## Computed elastic constant C33, elastic constant C12 and formation energy for crystals that contain selenium

Calculations with PBE, run in CP2K 2026.2, supply the elastic constant C33, elastic constant C12 and formation energy of the 7 crystals that contain selenium in the table.

| crystal | C33 (GPa) | C12 (GPa) | formation energy (eV/atom) |
|---|---|---|---|
| Ge2TeSe (R-3m) | 91.3 | 20.33 | -0.160 |
| SnPb6Se7 (R-3) | 72.2 | 23.21 | -0.552 |
| Cd2TeSe (P-4m2) | 50.1 | 23.43 | -0.532 |
| CdPbTeSe (R3m) | 68.5 | 31.83 | -0.477 |
| Cd2PbSe3 (P-3m1) | 86.3 | 38.45 | -0.523 |
| Y2Te2Se (P-6m2) | 113.4 | 55.07 | -1.385 |
| PdPtSe2 (P-3m1) | 156.4 | 114.19 | -0.176 |

At the top of the range in formation energy stands Ge2TeSe with -0.160 eV/atom. At the bottom stands Y2Te2Se with -1.385 eV/atom. The formation energy varies from crystal to crystal without any evident link to the elastic constant C33.